Each row of the table is one of 12 crystals of two elements. The columns give the density of states near the Fermi level and net spin moment per atom. These are results of WC calculations in Quantum ESPRESSO 7.5. Structure relaxation was done separately, with PBEsol.

```
crystal             DOS within 0.2 eV of the Fermi level (states/eV per atom)  net moment per atom (μB)
MnTe (wurtzite)                                                         0.575                      2.45
Fe3Au (Cu3Au type)                                                      0.949                      1.96
FePd (P4/mmm)                                                           0.630                      1.64
CrSb (NiAs type)                                                        0.565                      1.33
Co3Rh2 (Fmmm)                                                           1.564                      1.25
FeNi3 (Cu3Au type)                                                      0.704                      1.19
FeAs (rock salt)                                                        1.474                      1.16
CrAs (NiAs type)                                                        0.594                      1.14
CoNi3 (P4/mmm)                                                          1.512                      0.91
Ni3Pd (Cmmm)                                                            1.645                      0.56
CrGe (P2_13)                                                            0.962                      0.37
CoRh2 (fluorite)                                                        1.786                      0.00
```

The largest net spin moment per atom in the table belongs to MnTe, at 2.45 μB. The smallest belongs to CoRh2, at 0.00 μB. The density of states near the Fermi level and the net spin moment per atom tend to move in opposite directions. There may be exceptions. Not every pair follows the trend. For Fe3Au, the density of states near the Fermi level is 0.949 states/eV per atom and the net spin moment per atom is 1.96 μB. For CrAs, they are 0.594 states/eV per atom and 1.14 μB. So Fe3Au has the higher density of states near the Fermi level but the larger net spin moment per atom. Compare Co3Rh2 with CrGe. The density of states near the Fermi level is 1.564 states/eV per atom for Co3Rh2 and 0.962 states/eV per atom for CrGe. Co3Rh2 thus has the higher density of states near the Fermi level. Its net spin moment per atom is nevertheless larger, with 1.25 μB versus 0.37 μB. This is another exception. The density of states near the Fermi level of MnTe is 0.575 states/eV per atom, close to the 0.565 states/eV per atom of CrSb. Yet the net spin moment per atom of MnTe is 2.45 μB, while that of CrSb is 1.33 μB.